# Mean nearest-neighbour distance and density across crystals that contain strontium

Let's look at 17 crystals that contain strontium. We use MACE with MACE-MPA-0 to calculate their mean nearest-neighbour distance and density, and the table sums them up. One column is not a calculated result: the mean atomic mass, which we read off the formula.

```
crystal	structure	mean nearest-neighbour distance (Å)	mean atomic mass (u)	density (g/cm³)
SrZrNb2O8	C2	1.9796	41.1	5.3
SrSiO3	cubic perovskite	1.9992	32.7	5.4
SrCaMn2O6	P4/mmm	2.0701	33.4	4.9
Sr2TaGaO6	I4/m	2.1305	52.2	6.8
SrCaTiNbO6	F-43m	2.1484	36.4	4.8
Sr2ZrSnO6	P4mm	2.2115	48.1	5.6
Sr3CaO4	Pm-3m	2.5600	45.9	4.5
Sr6GeCO2	Imm2	2.6260	64.2	4.3
SrZrGa4Pd4	P4mm	2.6279	88.3	7.8
SrZn2Sb2	P-4m2	2.8342	92.4	5.4
BaSrPI	R3m	3.2161	95.7	4.2
SrHfBi2Sb4	P4/mmm	3.2695	146.4	8.6
BaSrTe2	R-3m	3.4191	120.0	4.9
Sr2CdHg	Heusler	3.5112	122.1	6.1
SrIn	CsCl type	3.5418	101.2	4.9
BaSrBi	Imm2	3.5509	144.6	5.6
K3Sr	Cu3Au type	4.5901	51.2	1.2
```

The table shows a clear tendency. Crystals whose mean atomic mass is higher mostly have a mean nearest-neighbour distance that is larger too. Not every pair follows it. BaSrPI has a mean atomic mass of 95.7 u and K3Sr one of 51.2 u, but the mean nearest-neighbour distance of BaSrPI is 3.2161 Å, which is smaller than the 4.5901 Å of K3Sr. The same thing happens with Sr2TaGaO6 and Sr3CaO4. Going from Sr3CaO4 to Sr2TaGaO6, the mean atomic mass rises from 45.9 u to 52.2 u, and still the mean nearest-neighbour distance of Sr2TaGaO6, at 2.1305 Å, is smaller than the 2.5600 Å of Sr3CaO4. The mean atomic mass doesn't separate Sr2TaGaO6 from K3Sr (52.2 u against 51.2 u), but the mean nearest-neighbour distance does: 2.1305 Å against 4.5901 Å. These calculations do not tell us whether all of these crystals can be made, and some of them exist only on paper.